**Calculated band gaps for crystals that contain hafnium**

The table lists the band gaps of 8 crystals that contain hafnium, calculated with SCAN in GPAW. All calculations use structures relaxed earlier with PBEsol. Unlike the other columns, the mean atomic mass follows directly from the formula.

| crystal | mean atomic mass (u) | band gap (eV) |
|---|---|---|
| ZrHfC2 (P4/mmm) | 73.4 | 0.0 |
| HfN (rock salt) | 96.2 | 0.0 |
| HfNiSn (half-Heusler) | 118.6 | 0.5 |
| Ba2HfPbO6 (P4/mmm) | 75.6 | 1.9 |
| BaSrHfTiO6 (Pmm2) | 54.7 | 3.0 |
| ZrHfTi2O8 (I-4m2) | 41.1 | 4.1 |
| BaSrHf2O6 (R3m) | 67.8 | 4.2 |
| ZrHfSi2O8 (I-4m2) | 37.8 | 5.4 |

As a rule, a higher mean atomic mass goes with a smaller band gap in this table. Compare HfNiSn and ZrHfC2: the mean atomic mass is 118.6 u against 73.4 u, the band gap 0.5 eV against 0.0 eV, so HfNiSn combines a higher mean atomic mass with a band gap that is larger. Averaged over the 5 crystals that contain oxygen, the band gap is 3.7 eV. The remaining crystals average 0.2 eV.